The birefringence, linear thermal expansion coefficient at 300 K and Grüneisen parameter given below for 7 crystals of three elements were obtained from PBEsol calculations performed with VASP.

| crystal | structure | birefringence, extraordinary less ordinary index | linear thermal expansion at 300 K (×10⁻⁶/K) | Grüneisen parameter at 300 K |
|---|---|---|---|---|
| ZnBeSe2 | P-4m2 | 0.018 | 7 | 0.86 |
| SnSiO4 | I4_1/amd | 0.016 | 4 | 0.94 |
| Sr3CaO4 | Pm-3m | 0.000 | 17 | 2.18 |
| K2BrCl | P4/mmm | −0.003 | 40 | 1.66 |
| SrClF | P4/nmm | −0.019 | 22 | 1.79 |
| HfPdSn | half-Heusler | 0.000 | 8 | 1.65 |
| Zn4TeS3 | P-43m | 0.000 | 7 | 0.85 |

The birefringence and the linear thermal expansion coefficient at 300 K are inversely correlated in this set: a higher birefringence is mostly accompanied by a smaller linear thermal expansion coefficient at 300 K. A comparison of ZnBeSe2 and SnSiO4 runs against this tendency. ZnBeSe2 has the higher birefringence of the two (0.018 against 0.016), while its linear thermal expansion coefficient at 300 K (7 ×10⁻⁶/K) is larger than that of SnSiO4 (4 ×10⁻⁶/K). ZnBeSe2 shows the highest birefringence of all entries, 0.018. At the other end of the range lies SrClF, with -0.019.